We calculated effective electron mass, isotopically pure lattice thermal conductivity at 300 K and minimum direct gap for 11 crystals that contain potassium with r2SCAN, using VASP. The table gives the results.

```
crystal          structure  electron mass (mₑ)  lattice thermal conductivity at 300 K, single isotopes (W/(m K))  minimum direct gap (eV)
KMgSb               P4/nmm               0.293                                                               3.9                      1.7
K6SeS2              I4/mmm               0.362                                                               2.6                      2.7
KMgF3     cubic perovskite               0.517                                                               7.8                      8.7
K2Mg2SbP              P4mm               0.249                                                               2.9                      1.7
KAs4BrO6            P6/mmm               0.388                                                               3.2                      3.8
KAs4IO6             P6/mmm               0.377                                                               3.4                      3.5
KCdP                P4/nmm               0.150                                                               2.8                      1.1
KTaO3     cubic perovskite               0.418                                                              16.1                      3.2
K3TeF                Pm-3m               0.292                                                               1.1                      3.1
KIrS2                P-3m1               0.455                                                              19.0                      1.7
KAlC2O6                R-3               1.272                                                               5.5                      5.7
```

KIrS2 has the highest isotopically pure lattice thermal conductivity at 300 K in the table, 19.0 W/(m K). The lowest isotopically pure lattice thermal conductivity at 300 K, 1.1 W/(m K), belongs to K3TeF. Crystals with a higher isotopically pure lattice thermal conductivity at 300 K mostly have a larger effective electron mass. An exception: the isotopically pure lattice thermal conductivity at 300 K of KMgSb is higher than that of KAs4BrO6 (3.9 W/(m K) against 3.2 W/(m K)), whereas its effective electron mass is smaller (0.293 mₑ against 0.388 mₑ).